## Table of band gap and formation energy for crystals of space group P4_2/nmc

Calculated band gap and formation energy for 6 crystals of space group P4_2/nmc. Method: r2SCAN. Code: GPAW. The mean atomic mass column comes from the formula, not from the calculations.

```
crystal,band gap (eV),formation energy (eV/atom),mean atomic mass (u)
HfO2,5.21,-3.752,70.16
Cd3As2,0.00,-0.175,97.41
ZrSe2,0.76,-1.298,83.06
ZrO2,4.64,-3.743,41.07
Mg3As2,1.71,-0.779,44.55
Zn3As2,0.23,-0.222,69.20
```

As formation energy goes up, band gap mostly goes down. A few rows do not fit. Not all pairs follow. For Mg3As2, formation energy is -0.779 eV/atom and band gap is 1.71 eV. For ZrSe2, formation energy is -1.298 eV/atom and band gap is 0.76 eV. So the higher formation energy comes with the larger band gap here. HfO2 has the largest band gap in the table, 5.21 eV. Cd3As2 has the smallest, 0.00 eV. Mean band gap for the 3 crystals that contain arsenic: 0.65 eV. For the rest: 3.54 eV.